The following table holds 10 crystals of space group P3m1 together with their elastic constant C44, bulk modulus and Debye temperature, all calculated by me with PET-MAD-S 1.6 in UPET.

```
crystal     C44 (GPa)  bulk modulus (GPa)  elastic Debye temperature (K)
ZrHfVN3        179.07               232.3                         577.06
AlB5As2P4       83.09               129.3                         735.03
HfNbSi          75.78               128.5                         287.58
TiAl2Pt         54.93               126.3                         351.84
AlGa2As2P       37.58                69.2                         367.63
Mg6TeSe3S2      15.57                47.8                         270.21
Mg2TeS          14.22                43.9                         253.97
HgCdTe2         11.29                38.9                         146.68
HgZnTe2         10.21                42.2                         151.30
HgGeBi2          7.40                38.9                         101.09
```

The mean bulk modulus is 43.2 GPa among the 4 crystals that contain tellurium and 120.8 GPa among the others. In most cases, the crystal with the higher elastic constant C44 also has the higher bulk modulus. One counterexample is HgCdTe2 compared with HgZnTe2. Its elastic constant C44 is higher (11.29 GPa versus 10.21 GPa), while its bulk modulus is lower (38.9 GPa versus 42.2 GPa).

Some of these crystals exist only on paper, and calculations like mine do not show which of them can be made.